### Computed volume per atom, density and band gap of crystals of space group R-3

Here we have 20 crystals of space group R-3. Their volume per atom, density and band gap were computed with PBE, using VASP.

| crystal | volume per atom (Å³) | density (g/cm³) | band gap (eV) |
|---|---|---|---|
| La2AlNiO6 | 11.4 | 6.69 | 0.00 |
| Ba2TaSbS6 | 25.9 | 4.94 | 0.63 |
| In6WO12 | 12.8 | 7.25 | 1.78 |
| MnCrO3 | 9.9 | 5.19 | 0.00 |
| SrSnB2O6 | 12.3 | 4.36 | 3.59 |
| TaNbAg2O6 | 12.4 | 7.83 | 1.52 |
| CaSc2SnO6 | 13.5 | 4.22 | 3.78 |
| CaLa2SnO6 | 15.0 | 5.89 | 3.83 |
| CoMo6Se8 | 20.0 | 6.99 | 0.00 |
| MnNiC2O6 | 9.9 | 3.94 | 1.08 |
| La2WS6 | 22.4 | 5.39 | 0.00 |
| La2TiZnO6 | 12.6 | 6.42 | 3.08 |
| ZnIn2SnO6 | 12.9 | 6.54 | 0.97 |
| Li8TaO6 | 8.9 | 4.16 | 0.00 |
| NaNbO3 | 13.3 | 4.10 | 4.07 |
| La2AlRuO6 | 11.9 | 7.00 | 0.00 |
| TaHO3 | 12.4 | 6.18 | 2.79 |
| ZnPbCl6 | 25.8 | 3.90 | 0.80 |
| Al6WO12 | 9.3 | 5.04 | 3.07 |
| La4Ti3O12 | 12.6 | 6.20 | 2.98 |

For these crystals, the band gap does not follow the volume per atom in any consistent way. Looking at the volume per atom, Ba2TaSbS6 sits at the top with 25.9 Å³, while Li8TaO6 is at the bottom with 8.9 Å³. SrSnB2O6 and TaNbAg2O6 have nearly the same volume per atom (12.3 Å³ and 12.4 Å³), but clearly different band gaps: 3.59 eV against 1.52 eV. The 16 crystals that contain oxygen have a mean volume per atom of 11.9 Å³, and the others one of 23.5 Å³. Measured band gaps are usually larger than those from PBE.